Here we look at 10 crystals of space group Pmc2_1 that contain germanium. For each one, the density, lattice parameter b and lattice parameter a were calculated with SevenNet-l3i5, using SevenNet 0.13.0.

| crystal | density (g/cm³) | b (Å) | a (Å) |
|---|---|---|---|
| Pd4SiGe | 9.69 | 7.5312 | 3.7979 |
| Ni4SiGe | 8.12 | 7.1913 | 3.7477 |
| PdPtGe2 | 11.02 | 6.2777 | 3.6816 |
| CoPtGe2 | 11.09 | 6.1559 | 3.5554 |
| CoPtSiGe | 10.26 | 6.1454 | 3.5105 |
| NiPdGe2 | 8.54 | 6.0941 | 3.5321 |
| Ni2SiGe | 7.07 | 5.7005 | 3.4296 |
| ScNbSiGe | 5.76 | 5.1952 | 3.7705 |
| ScTaSiGe | 7.95 | 5.1708 | 3.7902 |
| ScVSiGe | 4.98 | 5.0774 | 3.7433 |

The density and the lattice parameter b tend to rise together in this table, although not without exception. Compare CoPtGe2 with Pd4SiGe. Although CoPtGe2 has the higher density of the two (11.09 g/cm³ and 9.69 g/cm³), its lattice parameter b of 6.1559 Å is smaller than the 7.5312 Å of Pd4SiGe.

Whether every one of these crystals can be made is not something these calculations reveal, and some exist only on paper.